The table lists the elastic constant C11, elastic constant C44, refractive index and Young's modulus of 13 crystals that contain lithium, which we calculate with PBE in Quantum ESPRESSO 7.5.

```json
[
  {"crystal": "LiF", "structure": "rock salt", "C11 (GPa)": 109.91, "C44 (GPa)": 60, "long-wavelength refractive index": 1.4, "Young's modulus (GPa)": 113.9},
  {"crystal": "RbLiH2", "structure": "P4/mmm", "C11 (GPa)": 30.55, "C44 (GPa)": 12, "long-wavelength refractive index": 1.8, "Young's modulus (GPa)": 28.8},
  {"crystal": "Li3Sb", "structure": "Fm-3m", "C11 (GPa)": 46.09, "C44 (GPa)": 48, "long-wavelength refractive index": 3.2, "Young's modulus (GPa)": 61.6},
  {"crystal": "LiBeP", "structure": "P4/nmm", "C11 (GPa)": 174.01, "C44 (GPa)": 42, "long-wavelength refractive index": 2.9, "Young's modulus (GPa)": 104.8},
  {"crystal": "K2LiAlF6", "structure": "Fm-3m", "C11 (GPa)": 59.94, "C44 (GPa)": 40, "long-wavelength refractive index": 1.4, "Young's modulus (GPa)": 57.8},
  {"crystal": "LiTaO3", "structure": "R3c", "C11 (GPa)": 223.81, "C44 (GPa)": 88, "long-wavelength refractive index": 2.2, "Young's modulus (GPa)": 208.5},
  {"crystal": "Li2O", "structure": "antifluorite", "C11 (GPa)": 202.30, "C44 (GPa)": 55, "long-wavelength refractive index": 1.7, "Young's modulus (GPa)": 158.4},
  {"crystal": "LiAgF2", "structure": "P3m1", "C11 (GPa)": 51.06, "C44 (GPa)": 9, "long-wavelength refractive index": 1.7, "Young's modulus (GPa)": 37.7},
  {"crystal": "LiBr", "structure": "wurtzite", "C11 (GPa)": 29.01, "C44 (GPa)": 7, "long-wavelength refractive index": 1.7, "Young's modulus (GPa)": 18.7},
  {"crystal": "Li2S", "structure": "antifluorite", "C11 (GPa)": 84.19, "C44 (GPa)": 33, "long-wavelength refractive index": 2.0, "Young's modulus (GPa)": 78.0},
  {"crystal": "LiI", "structure": "rock salt", "C11 (GPa)": 33.14, "C44 (GPa)": 14, "long-wavelength refractive index": 2.0, "Young's modulus (GPa)": 30.8},
  {"crystal": "Li3P", "structure": "P6/mmm", "C11 (GPa)": 78.12, "C44 (GPa)": 3, "long-wavelength refractive index": 2.3, "Young's modulus (GPa)": 38.0},
  {"crystal": "Na2LiAlF6", "structure": "Fm-3m", "C11 (GPa)": 90.48, "C44 (GPa)": 38, "long-wavelength refractive index": 1.4, "Young's modulus (GPa)": 81.7}
]
```

The mean refractive index comes to 1.5 for the 4 crystals that contain fluorine and to 2.2 for the others. Sorting by refractive index leaves the Young's modulus without a clear pattern.